I calculated the density and volume per atom of 16 crystals that contain niobium with PBE in the unnamed code. The results are in the table. The mean atomic mass is not an output of the calculations but is fixed by the formula. With PBE, volumes usually come out slightly too large and densities slightly too low.

| crystal | structure | mean atomic mass (u) | density (g/cm³) | volume per atom (Å³) |
|---|---|---|---|---|
| Cs2NbSi6 | R-3 | 58.6 | 3.1 | 31.83 |
| NbSn2Te3 | P-3m1 | 118.9 | 6.8 | 29.14 |
| NbPdSe4 | P-3m1 | 85.9 | 5.7 | 24.86 |
| Nb2Te | P4/mmm | 104.5 | 8.0 | 21.73 |
| Ta2NbO2 | P4/mmm | 97.4 | 7.7 | 20.93 |
| Nb2PdSe4 | C2/m | 86.9 | 7.1 | 20.24 |
| NbCl | P4/nmm | 64.2 | 5.8 | 18.54 |
| NbAs | R-3m | 83.9 | 7.6 | 18.39 |
| Nb2W | P6_3/mmc | 123.2 | 11.3 | 18.09 |
| Nb8H | Fm-3m | 82.7 | 8.1 | 16.93 |
| NbP | I4_1md | 61.9 | 6.4 | 16.00 |
| ScNb2O3 | Cmmm | 46.5 | 5.4 | 14.27 |
| NbAl2N3 | P-6m2 | 31.5 | 4.6 | 11.38 |
| NbC | rock salt | 52.5 | 7.7 | 11.28 |
| Nb3B5 | P4mm | 41.6 | 6.6 | 10.39 |
| NbC3 | I4/mmm | 32.2 | 5.9 | 9.04 |

In most cases, the crystal with the larger volume per atom also has the higher mean atomic mass. An exception is Cs2NbSi6: its volume per atom is larger than that of Nb2W (31.83 Å³ against 18.09 Å³), yet its mean atomic mass is lower (58.6 u against 123.2 u).